The table lists the band gap and ionisation energy of 12 films that contain oxygen, calculated with r2SCAN in the unnamed plane-wave code. The crystal structures were relaxed beforehand with PBE.

```
crystal         crystal structure    film  band gap (eV)  ionisation energy (eV)
HfWO4(100)                    P-1  10.0 Å            0.2                    3.51
SnO2(100)                P4_2/nmc  14.4 Å            0.8                    6.95
MgCoO2(100)                Pmn2_1   6.6 Å            0.9                    4.10
TiWO5(100)                 Pmn2_1   9.5 Å            1.5                    6.91
Ta2O5(010)                   Pmmn  19.7 Å            1.5                    5.91
Mg2ZnCdO4(010)                 Cm   8.4 Å            2.0                    5.86
RbScO2(11-20)            P6_3/mmc   4.9 Å            2.3                    3.15
LaAgO2(11-20)            P6_3/mmc   5.8 Å            2.4                    4.04
RbLuSO(11-20)                 R3m   7.4 Å            2.9                    4.43
YTaO4(001)                   P2_1  16.1 Å            3.0                    3.68
KBrO3(11-20)                  R3m  12.1 Å            4.7                    6.81
HfO2(001)                  P2_1/c   7.9 Å            4.7                    7.48
```

HfO2(001) shows the highest ionisation energy in the table (7.48 eV), while RbScO2(11-20) shows the lowest ionisation energy (3.15 eV). Across the table, the band gap and the ionisation energy vary without a recognizable connection.